Ionisation energy, electron affinity and minimum direct gap in films that contain selenium, calculated values

This entry gives ionisation energy, electron affinity and minimum direct gap for 20 films that contain selenium. The values come from PBE+D3(BJ) calculations in VASP 6.6.1. The calculations use structures relaxed beforehand with PBE.

| crystal | crystal structure | film | ionisation energy (eV) | electron affinity (eV) | minimum direct gap (eV) |
|---|---|---|---|---|---|
| Zn3TeSeS(010) | Cm | 4.1 Å | 5.768 | 3.2 | 2.5 |
| Cd2SeS(11-20) | P3m1 | 4.3 Å | 6.027 | 3.8 | 2.2 |
| BiSeI(010) | Pnma | 4.2 Å | 5.997 | 4.0 | 2.1 |
| MgCdSe2(11-20) | P3m1 | 8.6 Å | 6.068 | 4.0 | 2.1 |
| Zn5Se3S2(100) | I-4m2 | 8.0 Å | 5.787 | 3.8 | 2.0 |
| NaGaSe2(101) | I4/mcm | 7.4 Å | 5.419 | 3.5 | 1.9 |
| AlAgSeS(010) | Cc | 8.3 Å | 5.737 | 4.0 | 1.9 |
| ZnHgSeS(11-20) | P3m1 | 6.2 Å | 5.896 | 4.3 | 1.6 |
| KAg3Se2(110) | C2/m | 12.7 Å | 4.786 | 3.3 | 1.6 |
| Cd2TeSe(11-20) | P3m1 | 9.1 Å | 5.586 | 4.1 | 1.5 |
| CdSe(110) | zinc blende | 6.6 Å | 5.657 | 4.2 | 1.5 |
| ZnHgTeSe(11-20) | R3m | 8.8 Å | 5.291 | 4.2 | 1.0 |
| ZnIn2Se4(101) | I-42m | 10.5 Å | 5.738 | 4.7 | 1.0 |
| ZnHgSe2(11-20) | R3m | 8.5 Å | 5.589 | 4.6 | 1.0 |
| ZnSe2(110) | Pa-3 | 9.0 Å | 5.216 | 4.4 | 0.9 |
| InAgSe2(110) | I-42d | 10.9 Å | 5.617 | 4.7 | 0.9 |
| ZnHg2SeS2(11-20) | P3m1 | 10.4 Å | 5.559 | 4.8 | 0.8 |
| SnSeS(110) | Imma | 8.1 Å | 5.830 | 5.2 | 0.7 |
| NaBiSeS(100) | Pmn2_1 | 8.4 Å | 4.508 | 3.9 | 0.6 |
| HgSe(110) | zinc blende | 11.1 Å | 5.309 | 5.0 | 0.3 |

A larger minimum direct gap mostly goes with a smaller electron affinity in this table. An example that breaks the trend is ZnHgSeS(11-20), whose minimum direct gap of 1.6 eV is larger than the 0.6 eV of NaBiSeS(100), but whose electron affinity of 4.3 eV is larger than the 3.9 eV of NaBiSeS(100). The mean minimum direct gap is 0.9 eV over the 5 crystals that contain mercury. Over the others it is 1.6 eV.